Density of states near the Fermi level and Fermi velocity across a set of crystals of space group R3m

The entries of the following table give the density of states near the Fermi level and Fermi velocity of 7 crystals of space group R3m, as computed with LDA in SIESTA 5.4.2. The geometries were taken from an earlier relaxation with PBE. The column for the mean atomic mass requires no calculation, as its values are determined by the chemical formula alone.

| crystal | DOS within 0.2 eV of the Fermi level (states/eV per atom) | mean Fermi velocity (×10⁵ m/s) | mean atomic mass (u) |
|---|---|---|---|
| Y2ClF | 1.7 | 1.2 | 58 |
| CoPdSeO | 0.7 | 1.8 | 65 |
| NbInGeC | 0.5 | 5.7 | 73 |
| InAuSb2 | 0.7 | 5.7 | 139 |
| NbTlGeC | 0.4 | 5.8 | 95 |
| CaHfPN | 0.2 | 5.8 | 66 |
| NbGaGeC | 0.4 | 6.0 | 62 |

At 6.0 ×10⁵ m/s, the Fermi velocity of NbGaGeC is highest among these crystals, and at 1.2 ×10⁵ m/s, that of Y2ClF is lowest. On the whole, the Fermi velocity runs against the density of states near the Fermi level, with crystals of higher density of states near the Fermi level mostly showing a lower Fermi velocity.

The trend does not hold for every pair. For NbGaGeC the density of states near the Fermi level is 0.4 states/eV per atom, higher than the 0.2 states/eV per atom of CaHfPN, but the Fermi velocity of NbGaGeC is 6.0 ×10⁵ m/s, which is higher than the 5.8 ×10⁵ m/s found for CaHfPN. Separating the table into the 3 crystals that contain germanium and the rest gives mean values of the Fermi velocity of 5.8 ×10⁵ m/s and 3.6 ×10⁵ m/s respectively. No steady rise or fall of the Fermi velocity is seen in NbGaGeC 6.0 ×10⁵ m/s, NbInGeC 5.7 ×10⁵ m/s, NbTlGeC 5.8 ×10⁵ m/s, a series whose members differ only in one element taken from successive rows of the same group.